## Table: band gaps, crystals of space group Pmm2 that contain nitrogen

Calculated band gaps for 6 crystals of space group Pmm2 that contain nitrogen (optB88-vdW, CP2K). Geometries: taken from a prior relaxation with PBE. Unlike the other columns, the mean atomic mass follows from the formula alone.

| crystal | mean atomic mass (u) | band gap (eV) |
|---|---|---|
| Y2AlGaN4 | 41 | 1.237 |
| Al3Ga3As5N | 57 | 0.481 |
| GaInAsN | 68 | 0.000 |
| AlGaIn2N4 | 48 | 0.388 |
| Sc2AlGaN4 | 30 | 1.448 |
| VCrW2N4 | 66 | 0.000 |

There is a general tendency here for a larger band gap to go with a lower mean atomic mass. Al3Ga3As5N goes against this: its band gap is larger than that of AlGaIn2N4 (0.481 eV against 0.388 eV), yet its mean atomic mass of 57 u is higher than the 48 u of AlGaIn2N4.